The table below gives the maximum atomic spin moment and density of states near the Fermi level of 9 films that contain silicon, which I calculated with r2SCAN+rVV10 in VASP. I took the structures from an earlier relaxation at the PBEsol level.

<table>
<tr><th>crystal</th><th>crystal structure</th><th>film</th><th>max. spin moment of an atom (μB)</th><th>DOS within 0.2 eV of the Fermi level (states/eV per atom)</th></tr>
<tr><td>MnCdCoSi(110)</td><td>P4mm</td><td>5.8 Å</td><td>3.7</td><td>0.617</td></tr>
<tr><td>LaMnSi2(001)</td><td>Cmcm</td><td>8.0 Å</td><td>3.4</td><td>0.536</td></tr>
<tr><td>MnSi(001)</td><td>P2_13</td><td>8.9 Å</td><td>3.2</td><td>0.564</td></tr>
<tr><td>CaMnSi(100)</td><td>P4/nmm</td><td>9.7 Å</td><td>3.0</td><td>0.618</td></tr>
<tr><td>Fe3RuSi4(001)</td><td>–</td><td>9 Å, Ru at the surface</td><td>1.6</td><td>0.624</td></tr>
<tr><td>FePdSi4(11-20)</td><td>R-3m</td><td>3.8 Å</td><td>1.6</td><td>0.428</td></tr>
<tr><td>VW2Si6(010)</td><td>Immm</td><td>3.9 Å</td><td>1.4</td><td>0.960</td></tr>
<tr><td>Co3Si2(11-20)</td><td>P-6m2</td><td>5.6 Å</td><td>1.2</td><td>0.708</td></tr>
<tr><td>CoNiSi2(110)</td><td>Pmm2</td><td>4.3 Å</td><td>1.0</td><td>0.482</td></tr>
</table>

There is no evident tendency linking maximum atomic spin moment and density of states near the Fermi level among these entries. Averaged over the 4 crystals that contain manganese, the maximum atomic spin moment is 3.3 μB. For the rest it is 1.4 μB.